Comparison of maximum atomic spin moment and gap between filled and empty levels across point defects in crystals that contain aluminium

For 11 point defects in crystals that contain aluminium, the maximum atomic spin moment and gap between filled and empty levels were calculated with PBEsol in Quantum ESPRESSO. The results follow.

\begin{tabular}{lrrrr}
\hline
crystal & crystal structure & defect & max. spin moment of an atom (μB) & gap between filled and empty levels (eV) \\
\hline
YAl3O6 & R3 & Al vacancy (site 2 of 3), cell of 39 atoms & 0.321 & 0.000 \\
BaAlBO3F2 & P-62c & K-doped, cell of 48 atoms & 0.043 & 0.000 \\
AlInO3 & R32 & Pb-doped, cell of 40 atoms & 0.126 & 0.000 \\
LaYAl2O6 & R32 & Hg-doped, cell of 40 atoms & 0.208 & 0.000 \\
YAlN2 & P3m1 & 5.56\% C & 0.412 & 0.068 \\
AlN & wurtzite & 4.17\% Pb, +1\% biaxial strain in the (0001) plane & 0.159 & 0.070 \\
AlGa2N3 & P3m1 & Ga vacancy (site 2 of 4), cell of 47 atoms & 0.492 & 0.093 \\
ScAlInN3 & P3m1 & N interstitial, cell of 49 atoms & 0.254 & 0.200 \\
Al2GaInO6 & R3 & 8.33\% N & 0.526 & 0.237 \\
GaAlN2 & Pmc2\_1 & Al vacancy, cell of 31 atoms & 0.445 & 0.486 \\
Al2O3 & R-3c & Cu-doped, cell of 40 atoms & 0.939 & 0.864 \\
\hline
\end{tabular}

Where the gap between filled and empty levels is larger, the maximum atomic spin moment is mostly larger too. Compare AlN with 4.17% Pb and the Al vacancy in YAl3O6. The gap between filled and empty levels is larger for AlN with 4.17% Pb (0.070 eV) than for the Al vacancy in YAl3O6 (0.000 eV), while the maximum atomic spin moment is smaller for AlN with 4.17% Pb (0.159 μB) than for the Al vacancy in YAl3O6 (0.321 μB). The same holds for the N interstitial in ScAlInN3 relative to YAlN2 with 5.56% C. At 0.200 eV, its gap between filled and empty levels is larger than the 0.068 eV of YAlN2 with 5.56% C, yet its maximum atomic spin moment, 0.254 μB, is smaller than the 0.412 μB of YAlN2 with 5.56% C.